Computed values of transverse speed of sound and volume per atom for crystals of space group Im-3m

My calculations with PBEsol in Quantum ESPRESSO gave the transverse speed of sound and volume per atom of the 13 crystals of space group Im-3m shown in the table.

```
crystal   transverse speed of sound (km/s)  volume per atom (Å³)
Cs3RbI4                                1.3                  44.7
Cs4IBr3                                1.4                  40.2
Cs3RbCl4                               1.7                  32.6
Ta7W                                   2.0                  17.3
ScZr3Ru4                               3.1                  16.6
Sc4AlRu3                               3.1                  16.5
Sc3ZrRu4                               3.0                  16.1
Sc3TiRu4                               3.1                  15.3
Mg4AuRh3                               2.6                  15.1
Ti3Ru4Si                               3.8                  13.6
Al4RhIr3                               3.1                  13.3
Al4Ni3Pt                               2.9                  12.5
AlRu4Si3                               3.8                  12.4
```

When I compared the transverse speed of sound with the volume per atom, a higher transverse speed of sound was most of the time linked to a smaller volume per atom. For ScZr3Ru4 and Mg4AuRh3, the relation is reversed. The transverse speed of sound of ScZr3Ru4 is higher (3.1 km/s against 2.6 km/s), but its volume per atom is larger (16.6 Å³ against 15.1 Å³). Likewise, Sc4AlRu3 has a higher transverse speed of sound than Al4Ni3Pt (3.1 km/s and 2.9 km/s), while the volume per atom I calculated for Sc4AlRu3, 16.5 Å³, is larger than the 12.5 Å³ I got for Al4Ni3Pt. The 3 crystals that contain caesium have a mean transverse speed of sound of 1.5 km/s, while the others have a mean of 3.0 km/s.